**Mean nearest-neighbour distance, transverse speed of sound and Poisson's ratio of crystals that contain palladium**

We calculated mean nearest-neighbour distance, transverse speed of sound and Poisson's ratio for 11 crystals that contain palladium with MACE-MPA-0, using MACE, and put the results in the table below. The mean atomic mass is fixed by the formula alone and isn't an output of the calculations.

```
crystal        structure  mean nearest-neighbour distance (Å)  transverse speed of sound (km/s)  Poisson's ratio  mean atomic mass (u)
Pd5PtSi3            Amm2                                 2.46                               2.2             0.37                 90.16
PdSe2               Pa-3                                 2.50                               1.9             0.34                 88.12
NiPdGe2           Pmn2_1                                 2.44                               2.3             0.34                 77.59
InPd           CsCl type                                 2.85                               1.5             0.39                110.62
FeCoPd             P-3m1                                 2.57                               2.6             0.32                 73.73
AuPdBi8             C222                                 2.97                               0.9             0.42                197.52
NiPd3Pt2Si2Ge         Pm                                 2.42                               2.0             0.38                 99.66
Pd2Pt3              C2/m                                 2.79                               1.8             0.38                159.62
Al2CoPd6              Cm                                 2.59                               2.2             0.36                 83.49
FeNiPdPt            Pmmm                                 2.66                               2.6             0.31                104.01
ScPdRu              Imma                                 2.72                               2.3             0.36                 84.15
```

Crystals with a higher Poisson's ratio mostly have a lower transverse speed of sound. It doesn't hold for Pd5PtSi3 compared with PdSe2. Its Poisson's ratio is higher (0.37 against 0.34), yet its transverse speed of sound, at 2.2 km/s, is higher than that of PdSe2, at 1.9 km/s.